## Calculated density of states near the Fermi level and Fermi velocity of crystals of space group R-3m

We ran PW91 calculations in GPAW on 14 crystals of space group R-3m and collected their density of states near the Fermi level and Fermi velocity in the table below. Before these calculations, all structures had been relaxed with PBEsol. The mean atomic mass column is taken from the formula, not from any of the runs.

```
crystal  DOS within 0.2 eV of the Fermi level (states/eV per atom)  mean atomic mass (u)  mean Fermi velocity (×10⁵ m/s)
HfTi                                                         1.625                 113.2                            3.78
TiTa3                                                        1.570                 147.7                            3.98
HfCu                                                         1.110                 121.0                            3.34
CoCu                                                         0.929                  61.2                            3.54
FeNi                                                         0.905                  57.3                            3.52
TiW3                                                         0.861                 149.8                            4.82
TiMo3                                                        0.794                  83.9                            5.38
TiZn                                                         0.719                  56.6                            3.67
NaTiO2                                                       0.607                  25.7                            1.95
TiCuO2                                                       0.570                  35.9                            2.97
LiVO2                                                        0.537                  22.5                            2.85
In2SbCl                                                      0.476                  96.7                            5.09
MgSiAs2                                                      0.407                  50.6                            6.43
Cu2PF                                                        0.319                  44.3                            5.81
```

Of all the entries, HfTi has the highest density of states near the Fermi level, at 1.625 states/eV per atom, and Cu2PF has the lowest, at 0.319 states/eV per atom. There is a rough trend in the table: a higher density of states near the Fermi level mostly comes with a higher mean atomic mass. For TiZn and In2SbCl the rule breaks down. The density of states near the Fermi level is 0.719 states/eV per atom for TiZn and 0.476 states/eV per atom for In2SbCl, while the mean atomic mass is 56.6 u for TiZn and 96.7 u for In2SbCl, so the mean atomic mass of TiZn is lower.